The following values of ionisation energy, band gap and electron affinity were obtained by calculation for 8 films that contain antimony. All calculations used PBE+D3 as implemented in CP2K 2026.2. Structural relaxation had been carried out earlier with PBE, not with the method of these calculations.

| crystal | crystal structure | film | ionisation energy (eV) | band gap (eV) | electron affinity (eV) |
|---|---|---|---|---|---|
| Al2Ga2InSb5(100) | Imm2 | 6.7 Å | 4.708 | 0.2 | 4.5 |
| CuSbS2(010) | Pnma | 5.7 Å | 4.978 | 0.8 | 4.1 |
| GaIn2Sb3(100) | I-4m2 | 4.6 Å | 4.715 | 0.8 | 4.0 |
| Ga5SbAs2P2(11-20) | R3m | 8.1 Å | 4.960 | 1.0 | 4.0 |
| GaInSb2(11-20) | P3m1 | 9.1 Å | 4.742 | 0.9 | 3.8 |
| Ga2SbP(11-20) | P3m1 | 4.1 Å | 5.322 | 1.6 | 3.8 |
| Al2GaSb3(11-20) | P3m1 | 4.4 Å | 5.025 | 1.3 | 3.7 |
| Na3Li3Sb2(11-20) | P3m1 | 12.7 Å | 3.556 | 0.8 | 2.8 |

The largest band gap in the table is that of Ga2SbP(11-20), at 1.6 eV, and the smallest is that of Al2Ga2InSb5(100), at 0.2 eV. As a tendency, the crystals whose band gap is larger also show a higher ionisation energy. An exception is found in GaInSb2(11-20) and CuSbS2(010): the band gap of GaInSb2(11-20) is larger (0.9 eV against 0.8 eV), but its ionisation energy of 4.742 eV is lower than the 4.978 eV of CuSbS2(010). Of the crystals listed, 3 contain indium. Their mean band gap is 0.6 eV, while that of the others is 1.1 eV.